# Table of density, volume per atom and maximum zone-centre phonon frequency without LO shift for crystals that contain bismuth

We ran PET-MAD-S 1.6+D3(BJ) calculations in UPET for 12 crystals that contain bismuth and report their density, volume per atom and maximum zone-centre phonon frequency without LO shift in the following table.

```json
[
  {"crystal": "BiTeI", "structure": "P6_3mc", "density (g/cm³)": 6.8, "volume per atom (Å³)": 37.8, "max. phonon at Γ, no LO shift (cm⁻¹)": 157},
  {"crystal": "Bi3Te2Se", "structure": "P3m1", "density (g/cm³)": 8.0, "volume per atom (Å³)": 33.1, "max. phonon at Γ, no LO shift (cm⁻¹)": 158},
  {"crystal": "BiSbTe3", "structure": "R3m", "density (g/cm³)": 7.0, "volume per atom (Å³)": 33.9, "max. phonon at Γ, no LO shift (cm⁻¹)": 169},
  {"crystal": "BiTeF", "structure": "P6_3mc", "density (g/cm³)": 7.3, "volume per atom (Å³)": 27.1, "max. phonon at Γ, no LO shift (cm⁻¹)": 212},
  {"crystal": "Bi2Sb2Te3S3", "structure": "Pm", "density (g/cm³)": 6.4, "volume per atom (Å³)": 29.6, "max. phonon at Γ, no LO shift (cm⁻¹)": 248},
  {"crystal": "Bi3SbS6", "structure": "R3m", "density (g/cm³)": 6.1, "volume per atom (Å³)": 25.4, "max. phonon at Γ, no LO shift (cm⁻¹)": 279},
  {"crystal": "BiSbS3", "structure": "R3m", "density (g/cm³)": 5.7, "volume per atom (Å³)": 25.0, "max. phonon at Γ, no LO shift (cm⁻¹)": 284},
  {"crystal": "BiPTe2Se", "structure": "R3m", "density (g/cm³)": 6.8, "volume per atom (Å³)": 28.1, "max. phonon at Γ, no LO shift (cm⁻¹)": 294},
  {"crystal": "Al2InBi3", "structure": "I-4m2", "density (g/cm³)": 6.5, "volume per atom (Å³)": 33.7, "max. phonon at Γ, no LO shift (cm⁻¹)": 310},
  {"crystal": "BaBiS2F", "structure": "P4/nmm", "density (g/cm³)": 5.8, "volume per atom (Å³)": 24.5, "max. phonon at Γ, no LO shift (cm⁻¹)": 377},
  {"crystal": "Li3BiSe3", "structure": "R3c", "density (g/cm³)": 5.0, "volume per atom (Å³)": 22.1, "max. phonon at Γ, no LO shift (cm⁻¹)": 406},
  {"crystal": "LiBiTeO6", "structure": "Imma", "density (g/cm³)": 5.2, "volume per atom (Å³)": 15.5, "max. phonon at Γ, no LO shift (cm⁻¹)": 842}
]
```

At the top of the range in maximum zone-centre phonon frequency without LO shift sits LiBiTeO6 with 842 cm⁻¹, and at the bottom BiTeI with 157 cm⁻¹. In most cases, the crystal with the higher density has the lower maximum zone-centre phonon frequency without LO shift. An example that does not fit is BiTeF, whose density (7.3 g/cm³) is higher than that of BiTeI (6.8 g/cm³), although its maximum zone-centre phonon frequency without LO shift (212 cm⁻¹) is higher than that of BiTeI (157 cm⁻¹).